Energy above the bulk and work function of sheets that contain zirconium

Below you find the energy above the bulk and work function of 10 sheets that contain zirconium. None of these values were measured. They were calculated with LDA in CP2K.

| crystal | form | energy above the bulk (J/m²) | work function (eV) |
|---|---|---|---|
| ZrTe5 | single layer | 0.2 | 4.67 |
| ZrSnS4 | 3 layers | 0.3 | 6.46 |
| ZrMoS4 | 2 layers | 0.4 | 6.37 |
| ZrTiPTe2 | single layer | 0.3 | 5.24 |
| ZrTe2 | 2 layers | 0.3 | 5.14 |
| ZrTiSe4 | 3 layers | 0.3 | 5.54 |
| ZrTiTe4 | single layer | 0.3 | 5.11 |
| ZrSnSe3S | single layer | 0.2 | 6.03 |
| ZrTiSn2S8 | single layer | 0.2 | 6.55 |
| ZrCl | 3 layers | 0.2 | 4.10 |

We looked for a connection between the energy above the bulk and the work function. In this table, none is clearly visible. Let us start with the work function. ZrTiSn2S8 has the largest work function in the table, at 6.55 eV. ZrCl has the smallest, at 4.10 eV.